Calculated minimum direct gaps of crystals of space group P6_3/mmc

The table lists the minimum direct gaps of 19 crystals of space group P6_3/mmc, calculated with PBEsol in FLEUR MaX-R8.1. The crystal structures were relaxed beforehand with a different method, r2SCAN. The mean atomic mass requires no calculation beyond the formula itself.

| crystal | minimum direct gap (eV) | mean atomic mass (u) |
|---|---|---|
| K3P | 0.3 | 37.07 |
| Na3Sb | 0.4 | 47.68 |
| ScInCd2O5 | 0.9 | 51.62 |
| BaPtS3 | 0.9 | 85.72 |
| YN | 0.9 | 51.46 |
| Si | 1.0 | 28.09 |
| RbScO2 | 1.1 | 40.61 |
| Zn4AlGaO7 | 1.2 | 36.17 |
| ScGa3C3 | 1.5 | 41.45 |
| Zn2AlInO5 | 1.6 | 39.17 |
| Li3Sb | 1.8 | 35.65 |
| ScAuO2 | 1.9 | 68.48 |
| LiO | 2.1 | 11.47 |
| BaO | 2.2 | 76.66 |
| AlInO3 | 2.6 | 37.96 |
| ScGaO3 | 3.0 | 32.54 |
| CsMgI3 | 3.2 | 107.58 |
| LiScO2 | 3.7 | 20.97 |
| CsMgCl3 | 5.1 | 52.71 |

The minimum direct gap does not follow the mean atomic mass in any clear way here. Of all entries, CsMgCl3 has the largest minimum direct gap, 5.1 eV, and K3P the smallest, 0.3 eV.